Table of mean nearest-neighbour distance, density of states near the Fermi level and formation energy: crystals of space group R3m

PBE calculations in VASP gave the mean nearest-neighbour distance, density of states near the Fermi level and formation energy listed here for 10 crystals of space group R3m. Unlike the other columns, the mean atomic mass is fixed by the formula.

```
crystal	mean nearest-neighbour distance (Å)	DOS within 0.2 eV of the Fermi level (states/eV per atom)	formation energy (eV/atom)	mean atomic mass (u)
AlB3As2P2	2.0564	0.16	-0.09	33.9
Hf2Ti2VN5	2.1626	0.46	-1.56	57.4
YSc3BN5	2.1952	0.02	-1.08	30.5
ZrCoSi2Ge2	2.4117	0.30	-0.35	58.6
Al2NiCu4	2.5425	0.39	-0.09	52.4
CuBiSe2	2.5798	0.33	-0.11	107.6
Hg3Pt2Sn	2.7813	0.46	-0.09	185.1
Sn5As3	2.8368	0.57	0.01	102.3
InAu2SnSb2	2.8872	0.44	-0.07	145.2
PbSb2P2I2	2.9360	0.58	0.09	109.5
```

PbSb2P2I2 has the highest formation energy in the table, 0.09 eV/atom, and Hf2Ti2VN5 the lowest, -1.56 eV/atom. In most pairs of crystals, the one with the larger mean nearest-neighbour distance also has the higher formation energy. The trend fails for ZrCoSi2Ge2 against AlB3As2P2. With the larger mean nearest-neighbour distance (2.4117 Å against 2.0564 Å), ZrCoSi2Ge2 has the lower formation energy (-0.35 eV/atom against -0.09 eV/atom).